Density, formation energy, volume per atom and density of states near the Fermi level across a set of crystals that contain tin

For this exercise we calculated the density, formation energy, volume per atom and density of states near the Fermi level of 13 crystals that contain tin with r2SCAN, using the unnamed plane-wave code, and collected the results in the table.

| crystal | density (g/cm³) | formation energy (eV/atom) | volume per atom (Å³) | DOS within 0.2 eV of the Fermi level (states/eV per atom) |
|---|---|---|---|---|
| ZrNi2Sn (P6_3/mmc) | 8.6 | -0.5303 | 15.8 | 0.65 |
| Co2NiCuSn4 (C2/m) | 8.6 | 0.0195 | 17.2 | 0.58 |
| Ni3Sn2P2 (R-3m) | 7.3 | -0.2184 | 15.5 | 0.54 |
| Ti3Sn (Fm-3m) | 6.1 | -0.2686 | 17.9 | 0.53 |
| SnSb7 (R-3) | 6.7 | 0.1385 | 30.2 | 0.44 |
| LiInSn (half-Heusler) | 5.8 | -0.1397 | 22.8 | 0.42 |
| Fe2PtSn (F-43m) | 11.8 | -0.1156 | 15.0 | 0.40 |
| GeSnPb2 (P-6m2) | 7.2 | 0.2042 | 34.8 | 0.39 |
| CuAg2Pd3Sn2 (Pmm2) | 10.5 | -0.2163 | 16.5 | 0.35 |
| Ru2SnPbO6 (P4/mmm) | 8.4 | -1.0189 | 12.3 | 0.30 |
| Zn2Sn (antifluorite) | 6.5 | 0.1599 | 21.4 | 0.24 |
| GeSnP2 (I-42d) | 4.6 | 0.1786 | 22.8 | 0.22 |
| Ge4Sn (I-4m2) | 5.4 | 0.0414 | 25.2 | 0.02 |

Crystals with a larger volume per atom mostly have a higher formation energy as well, although this is a tendency rather than a strict rule. Compare Ti3Sn with Fe2PtSn. Although Ti3Sn has the larger volume per atom of the two (17.9 Å³ against 15.0 Å³), its formation energy of -0.2686 eV/atom is lower than the -0.1156 eV/atom of Fe2PtSn.

The formation energy ranges from -1.0189 eV/atom for Ru2SnPbO6 to 0.2042 eV/atom for GeSnPb2. The 3 crystals that contain germanium have a mean formation energy of 0.1414 eV/atom, the others one of -0.2190 eV/atom.